# The band gap and effective electron mass of crystals that contain antimony

In this table you will find 10 crystals that contain antimony. I computed their band gap and effective electron mass with PBE, running Quantum ESPRESSO. One column differs from the others: the mean atomic mass is given by the formula, not by the calculations.

| crystal | structure | band gap (eV) | electron mass (mₑ) | mean atomic mass (u) |
|---|---|---|---|---|
| NaLiSb2F12 | R-3m | 4.664 | 0.981 | 31 |
| SiSb2O7 | P6_3/m | 1.844 | 0.447 | 38 |
| Cd4B3SbO10 | Cm | 1.760 | 0.889 | 42 |
| K3SbS4 | R3c | 2.126 | 0.572 | 46 |
| AlGaSbP | I2_12_12_1 | 0.422 | 0.087 | 62 |
| InBSbP | R3m | 0.482 | 0.290 | 70 |
| LaBeSbO | P4/nmm | 0.544 | 0.359 | 71 |
| GaAlSb2 | Pmc2_1 | 0.347 | 0.033 | 85 |
| Sr4Sb2O | I4/mmm | 1.007 | 0.225 | 87 |
| Ag6BiSbSe6 | R3 | 0.698 | 0.383 | 104 |

Of the crystals in the table, NaLiSb2F12 has the largest effective electron mass (0.981 mₑ) and GaAlSb2 the smallest (0.033 mₑ). Where the band gap is larger, the effective electron mass is mostly larger as well. I would point to Sr4Sb2O and LaBeSbO as a case that goes against this. Although Sr4Sb2O has the larger band gap (1.007 eV, compared with 0.544 eV), its effective electron mass (0.225 mₑ) is smaller than that of LaBeSbO (0.359 mₑ).

Calculations with PBE usually underestimate band gaps compared with measurement.